### The mean nearest-neighbour distance and surface energy of films with (001) faces that contain cadmium

For 6 films with (001) faces that contain cadmium we have calculated the mean nearest-neighbour distance and surface energy with PET-OMAD-S, using UPET 0.3.1, and the results are collected in the following table.

| crystal | crystal structure | film | mean nearest-neighbour distance (Å) | surface energy (J/m²) |
|---|---|---|---|---|
| LiCd(001) | Fd-3m | 11.3 Å | 2.82 | 0.800 |
| Cd(001) | I4/mmm | 13.0 Å | 2.94 | 0.895 |
| CdAs(001) | Pbca | 8.0 Å | 2.53 | 0.417 |
| CdO(001) | rock salt | 14.1 Å | 2.34 | 0.631 |
| Al5Cd(001) | P2/m | 7.2 Å | 2.88 | 0.928 |
| CdSe(001) | rock salt | 14.3 Å | 2.77 | 0.300 |

The table suggests that the mean nearest-neighbour distance generally follows the surface energy: crystals whose surface energy is higher mostly have a mean nearest-neighbour distance that is larger too. The tendency does not hold for CdO(001) and CdSe(001). With a higher surface energy (0.631 J/m² against 0.300 J/m²), CdO(001) still has a smaller mean nearest-neighbour distance (2.34 Å against 2.77 Å). The surface energy ranges from 0.300 J/m² for CdSe(001) up to 0.928 J/m² for Al5Cd(001).